### On the net spin moment per atom and degree of spin polarisation near the Fermi level of crystals that contain mercury

Calculations with PBEsol in GPAW yield the net spin moment per atom and degree of spin polarisation near the Fermi level for 8 crystals that contain mercury. These values make up the table.

| crystal | structure | net moment per atom (μB) | degree of spin polarisation (%) |
|---|---|---|---|
| Ba2FeHgO4 | P4/mmm | 0.4 | 22.98 |
| Ni6AuHg | P-6m2 | 0.3 | 66.09 |
| Rb2HgMoF6 | Fm-3m | 0.2 | 100.00 |
| Co3NiCu3Hg | P-6m2 | 0.6 | 56.01 |
| Mn3HgTe3S | P3m1 | 1.8 | 39.94 |
| FeNiHgPb | P4mm | 0.7 | 58.16 |
| Ba2MnHgO4 | P4/mmm | 0.4 | 71.68 |
| CeHgSn | P6_3mc | 0.3 | 70.99 |

The net spin moment per atom is largest for Mn3HgTe3S (1.8 μB). It is smallest for Rb2HgMoF6 (0.2 μB). The degree of spin polarisation near the Fermi level mostly falls as the net spin moment per atom rises. One exception is FeNiHgPb. Its net spin moment per atom of 0.7 μB exceeds the 0.4 μB of Ba2FeHgO4, but its degree of spin polarisation near the Fermi level (58.16 %) is higher than that of Ba2FeHgO4 (22.98 %).